Distance to the site's neighbours and change in volume per atom of oxygen-doped crystals, calculated values

This brief covers 14 oxygen-doped crystals. Their distance to the site's neighbours and change in volume per atom, as listed in the table, were calculated with r2SCAN+rVV10 in the unnamed plane-wave code.

```json
[
  {"crystal": "Li2MnN2", "crystal structure": "P-3m1", "defect": "O-doped, cell of 45 atoms", "mean distance to neighbours (Å)": 2.01, "change in volume (%)": -0.3},
  {"crystal": "YC2", "crystal structure": "I4/mmm", "defect": "O-doped, cell of 24 atoms", "mean distance to neighbours (Å)": 1.42, "change in volume (%)": -0.1},
  {"crystal": "AlGa5P3N3", "crystal structure": "P3m1", "defect": "O-doped, cell of 36 atoms", "mean distance to neighbours (Å)": 2.21, "change in volume (%)": 2.1},
  {"crystal": "AgSbS", "crystal structure": "Pnma", "defect": "O-doped, cell of 24 atoms", "mean distance to neighbours (Å)": 2.24, "change in volume (%)": -3.2},
  {"crystal": "WC", "crystal structure": "WC type", "defect": "O-doped, cell of 36 atoms", "mean distance to neighbours (Å)": 2.23, "change in volume (%)": 0.0},
  {"crystal": "C", "crystal structure": "R-3m", "defect": "O-doped, cell of 64 atoms", "mean distance to neighbours (Å)": 1.48, "change in volume (%)": -0.5},
  {"crystal": "Ca2NiN2", "crystal structure": "I4/mmm", "defect": "O-doped, cell of 30 atoms", "mean distance to neighbours (Å)": 1.86, "change in volume (%)": -0.7},
  {"crystal": "SiC", "crystal structure": "P3m1", "defect": "O-doped, cell of 70 atoms", "mean distance to neighbours (Å)": 2.05, "change in volume (%)": 0.2},
  {"crystal": "ScZrAgS4", "crystal structure": "Imma", "defect": "O-doped, cell of 28 atoms", "mean distance to neighbours (Å)": 2.24, "change in volume (%)": -2.7},
  {"crystal": "GeSe", "crystal structure": "Pnma", "defect": "O-doped, cell of 32 atoms", "mean distance to neighbours (Å)": 1.99, "change in volume (%)": -1.4},
  {"crystal": "Al4GaInN6", "crystal structure": "Cm", "defect": "O-doped, cell of 48 atoms", "mean distance to neighbours (Å)": 2.00, "change in volume (%)": 0.8},
  {"crystal": "TaMoC2", "crystal structure": "P-6m2", "defect": "O-doped, cell of 48 atoms", "mean distance to neighbours (Å)": 2.25, "change in volume (%)": -0.2},
  {"crystal": "BP", "crystal structure": "R3m", "defect": "O-doped, cell of 50 atoms", "mean distance to neighbours (Å)": 1.56, "change in volume (%)": -2.8},
  {"crystal": "Cu2ZnSnSe4", "crystal structure": "I-42m", "defect": "O-doped, cell of 32 atoms", "mean distance to neighbours (Å)": 2.07, "change in volume (%)": -3.5}
]
```

Among the crystals listed, O-doped AlGa5P3N3 has the largest change in volume per atom (2.1 %) and O-doped Cu2ZnSnSe4 the smallest (-3.5 %). Comparing change in volume per atom with distance to the site's neighbours across the table reveals no clear trend.